## Table: basal-plane phonon-limited resistivity at 300 K and lattice parameter a of crystals of the WC type that contain silver

Calculated basal-plane phonon-limited resistivity at 300 K and lattice parameter a for 6 crystals of the WC type that contain silver are tabulated here. Method: PBEsol, program: unnamed code.

```
crystal	basal-plane phonon-limited resistivity at 300 K (μΩ cm)	a (Å)
CuAg	3	2.750
AgPt	4	2.766
LiAg	5	2.874
AgPd	4	2.784
GaAg	10	2.964
InAg	11	3.184
```

In most cases a higher basal-plane phonon-limited resistivity at 300 K comes with a larger lattice parameter a. Of all entries, InAg has the highest basal-plane phonon-limited resistivity at 300 K at 11 μΩ cm, while CuAg has the lowest at 3 μΩ cm.